Calculations with PBEsol in Quantum ESPRESSO gave ionisation energy, electron affinity and minimum direct gap for 10 films with (110) faces that contain silicon. The results are listed below.

```
crystal        crystal structure                    film  ionisation energy (eV)  electron affinity (eV)  minimum direct gap (eV)
SiO2(110)                      –  12 Å, O at the surface                   7.982                   4.044                     3.94
SiGe(110)            zinc blende         5.9 Å, H-capped                   4.674                   3.232                     1.44
ZrSiSeO3(110)                  –  9 Å, Se at the surface                   5.405                   4.164                     1.71
Si(110)                     Ia-3         4.7 Å, H-capped                   5.008                   3.038                     2.04
SiC(110)             zinc blende        15.4 Å, H-capped                   5.069                   3.506                     1.58
SiGeO4(110)               C222_1                  14.9 Å                   8.293                   4.093                     4.26
ZrSiO4(110)             I4_1/amd                   7.0 Å                   7.803                   3.581                     4.32
MgSiN2(110)                I-42d                   6.5 Å                   5.286                   2.925                     2.68
Li2SiO3(110)              Cmc2_1                  14.0 Å                   5.862                   1.491                     4.45
Si3Sn(110)                  C2/m         3.9 Å, H-capped                   5.753                   2.835                     3.34
```

Li2SiO3(110) has the largest minimum direct gap in the table, 4.45 eV. The smallest minimum direct gap belongs to SiGe(110), with 1.44 eV. Where the minimum direct gap is larger, the ionisation energy is mostly higher too.

Compare Li2SiO3(110) and SiO2(110). For Li2SiO3(110), the minimum direct gap is 4.45 eV, for SiO2(110) it is 3.94 eV. So the minimum direct gap of Li2SiO3(110) is larger. But the ionisation energy of Li2SiO3(110), 5.862 eV, is lower than that of SiO2(110), 7.982 eV. 5 crystals contain oxygen. Their mean minimum direct gap is 3.74 eV. For the others it is 2.22 eV.